**Computed change in volume per atom, maximum gap near the Fermi level and distance to the site's neighbours across bismuth-doped crystals**

Set: 7 bismuth-doped crystals. Quantities: change in volume per atom, maximum gap near the Fermi level and distance to the site's neighbours. Source: PBEsol calculations in GPAW.

```
crystal    crystal structure                                                                defect  change in volume (%)  max. gap near the Fermi level (eV)  mean distance to neighbours (Å)
Li5TiP3                 C2/c                                            Bi-doped, cell of 36 atoms                   3.6                                0.73                            2.686
SiC                   P6_3mc                                            Bi-doped, cell of 48 atoms                   2.6                                1.49                            2.140
AlGa2As3                Imm2  Bi-doped, +0.75% biaxial strain in the (001) plane, cell of 30 atoms                   1.4                                0.65                            2.657
B5Sb2AsP2                R3m                                            Bi-doped, cell of 30 atoms                   0.9                                0.26                            2.261
ZnTe                  P6_422                                            Bi-doped, cell of 24 atoms                   0.5                                0.25                            2.658
Zn2TeS                   R3m                                            Bi-doped, cell of 28 atoms                   0.2                                0.23                            2.596
HgTe                  P3_121                                            Bi-doped, cell of 24 atoms                  −0.1                                0.23                            2.915
```

A larger maximum gap near the Fermi level usually goes with a larger change in volume per atom in this table. Not all pairs follow the trend. Bi-doped SiC has a larger maximum gap near the Fermi level than Bi-doped Li5TiP3 (1.49 eV vs. 0.73 eV). Its change in volume per atom is smaller, though: 2.6 % vs. 3.6 %.